## Computed change in volume per atom and distance to the site's neighbours for gallium-doped crystals

Using VASP at the PBEsol level, I obtained the change in volume per atom and distance to the site's neighbours of 10 gallium-doped crystals, as listed below.

```
crystal,crystal structure,defect,change in volume (%),mean distance to neighbours (Å)
WSnO4,P2_13,"Ga-doped, cell of 24 atoms",-1.43,1.94
Ag3Au,P6_3/mmc,"Ga-doped, cell of 24 atoms",-0.30,2.85
RuO2,P4_2/mnm,"Ga-doped, cell of 24 atoms",-0.07,1.99
MnSe,rock salt,"Ga-doped, cell of 28 atoms",0.35,2.69
AlCuO2,P6_3/mmc,"Ga-doped, −1% biaxial strain in the (0001) plane, cell of 32 atoms",0.37,1.95
ZnO,wurtzite,"Ga-doped, cell of 36 atoms",0.53,1.88
CaSi2,R-3m,"Ga-doped, cell of 48 atoms",0.56,2.47
CoSi,R3,"Ga-doped, +1.6% biaxial strain in the (111) plane, cell of 32 atoms",0.63,2.57
MgZnCdO3,P3m1,"Ga-doped, cell of 24 atoms",0.99,2.06
SiO2,P4_2/mnm,"Ga-doped, cell of 24 atoms",3.48,1.91
```

The distance to the site's neighbours is largest for Ga-doped Ag3Au, with 2.85 Å, and smallest for Ga-doped ZnO, with 1.88 Å. I looked for a connection between the distance to the site's neighbours and the change in volume per atom but see none that is clear.

Nearly the same distance to the site's neighbours does not mean the same change in volume per atom here: Ga-doped WSnO4 has 1.94 Å and −1.43 %, Ga-doped SiO2 has 1.91 Å and 3.48 %. The mean distance to the site's neighbours is 1.96 Å among the 6 crystals that contain oxygen and 2.65 Å among the others.